### Volume per atom, formation energy and density for a set of crystals that contain niobium

For 10 crystals that contain niobium, we calculated volume per atom, formation energy and density with MACE-MPA-0, using MACE. The results are given in the following table. Only the mean atomic mass is not a calculated quantity here. It is fixed by the formula.

| crystal | mean atomic mass (u) | volume per atom (Å³) | formation energy (eV/atom) | density (g/cm³) |
|---|---|---|---|---|
| NbAg7 (Im-3m) | 106.0 | 18.53 | 0.288 | 9.5 |
| TiTaNb2 (P4mm) | 103.7 | 17.95 | 0.038 | 9.6 |
| NbCo3 (P6_3/mmc) | 67.4 | 12.22 | -0.151 | 9.2 |
| NbSn2 (Fddd) | 110.1 | 22.79 | -0.152 | 8.0 |
| Ta2Nb5C7 (C2/m) | 65.0 | 11.36 | -0.576 | 9.5 |
| Hf4NbAlC6 (C2) | 75.5 | 12.07 | -0.659 | 10.4 |
| TiNbN2 (Fd-3m) | 42.2 | 10.19 | -1.382 | 6.9 |
| RbLiNb2O6 (R3) | 37.4 | 16.96 | -2.587 | 3.7 |
| SrLaNb2O6 (I-42m) | 50.8 | 13.39 | -2.923 | 6.3 |
| Hf2TiNbO8 (Pmmm) | 52.1 | 12.16 | -3.279 | 7.1 |

There is a general tendency for the mean atomic mass to be higher in crystals whose formation energy is higher. An exception is found in TiTaNb2 and NbSn2. The formation energy is 0.038 eV/atom for TiTaNb2 and -0.152 eV/atom for NbSn2, so TiTaNb2 has the higher formation energy, while its mean atomic mass, 103.7 u, is lower than that of NbSn2, 110.1 u. If the table is split into the 3 crystals that contain oxygen and the remainder, the mean formation energy is -2.930 eV/atom in the first group and -0.371 eV/atom in the second. The formation energy ranges from -3.279 eV/atom for Hf2TiNbO8 to 0.288 eV/atom for NbAg7. The formation energy is almost equal for NbCo3 (-0.151 eV/atom) and NbSn2 (-0.152 eV/atom), whereas the mean atomic mass is 67.4 u for the former and 110.1 u for the latter.